## Calculated band gap and effective hole mass of crystals that contain fluorine

We calculated the band gap and effective hole mass for 8 crystals that contain fluorine and collected the results in the table below. The method was PBE+D3(BJ), and the program was GPAW 26.7.0. Unlike the other columns, the mean atomic mass needed no calculation. We worked it out from the formula.

| crystal | band gap (eV) | mean atomic mass (u) | hole mass (mₑ) |
|---|---|---|---|
| Ti3Br4Cl2F6 (C2/m) | 0.715 | 43.21 | 1.509 |
| SeF4 (P2_12_12_1) | 4.077 | 30.99 | 1.440 |
| CaClF (P3m1) | 4.678 | 31.51 | 2.325 |
| SbAsF6 (Pm) | 4.711 | 38.83 | 2.134 |
| NaLi2F3 (Immm) | 7.596 | 15.64 | 2.322 |
| LuAgH2F2 (R3m) | 1.964 | 53.81 | 0.543 |
| TaPF8 (Cmmm) | 2.481 | 36.39 | 1.743 |
| BrF3 (Cmc2_1) | 2.036 | 34.22 | 2.150 |

Of all the crystals, NaLi2F3 had the largest band gap (7.596 eV), while Ti3Br4Cl2F6 had the smallest (0.715 eV). The band gap and the mean atomic mass tended to move in opposite directions. Crystals whose band gap was larger mostly had a mean atomic mass that was lower. The trend did not hold for every pair. SbAsF6 had the larger band gap (4.711 eV against 4.077 eV), yet its mean atomic mass (38.83 u) was higher than that of SeF4 (30.99 u).